### Calculated mean nearest-neighbour distance and minimum optical phonon frequency of crystals of three elements

We calculated the mean nearest-neighbour distance and minimum optical phonon frequency of 11 crystals of three elements with PBEsol. The calculations used CP2K. The table gives the results. The mean atomic mass follows directly from the composition. It is not computed.

```
crystal	mean atomic mass (u)	mean nearest-neighbour distance (Å)	min. optical phonon at Γ (cm⁻¹)
Sn4Se3S (Pm-3m)	92.98	2.988	-54.4
Cd4HgTe5 (R3m)	128.82	2.831	18.6
Ca2I2O (Cmmm)	69.99	2.707	-55.8
Sr4P2O (I4/mmm)	61.20	2.688	52.0
Ge3PbSe8 (Cmmm)	88.07	2.604	-93.3
VFeBi (half-Heusler)	105.26	2.562	188.6
AlSbAs2 (Pmn2_1)	74.65	2.532	38.9
NiPdGe2 (Pmn2_1)	77.59	2.416	85.1
AlGa2P3 (I-4m2)	43.23	2.367	-79.6
SrPbO3 (I4/mcm)	68.56	2.282	-125.9
TiWC2 (P-6m2)	63.93	2.065	261.8
```

The highest minimum optical phonon frequency in the table belongs to TiWC2 (261.8 cm⁻¹). The lowest minimum optical phonon frequency belongs to SrPbO3 (-125.9 cm⁻¹). We find no clear link between mean nearest-neighbour distance and minimum optical phonon frequency in these crystals. The table lists phonon frequencies. A negative value stands for an imaginary frequency. Such a mode shows that the structure is unstable in this form.